Lattice parameter a, bulk modulus and elastic constant C13 of crystals of space group P-6m2 that contain nitrogen

Using SevenNet-0 as implemented in SevenNet, we computed the lattice parameter a, bulk modulus and elastic constant C13 of 8 crystals of space group P-6m2 that contain nitrogen, and the table shows them side by side.

```
crystal,a (Å),bulk modulus (GPa),C13 (GPa)
TiW2CN2,2.8982,363,280.4
Ta3Nb2N5,2.9599,333,220.0
TaNbN2,2.9607,327,216.6
Ta2VN3,2.9240,327,163.6
NbMoN2,2.9221,306,235.3
Ta3V2N5,2.8962,281,147.9
ZrTiInN,3.1918,141,112.7
MgZnNF,3.5237,114,71.6
```

Sorting the table by elastic constant C13 reveals a broad trend: crystals with a higher elastic constant C13 mostly have a higher bulk modulus too. NbMoN2 and TaNbN2 do not fit the pattern. The elastic constant C13 of NbMoN2, 235.3 GPa, is higher than that of TaNbN2, 216.6 GPa, but its bulk modulus is lower: 306 GPa versus 327 GPa. Splitting the table helps: the 3 entries that contain niobium average 224.0 GPa in elastic constant C13, the remaining ones 155.2 GPa. The highest elastic constant C13 in the table belongs to TiW2CN2, at 280.4 GPa, and the lowest elastic constant C13 to MgZnNF, at 71.6 GPa.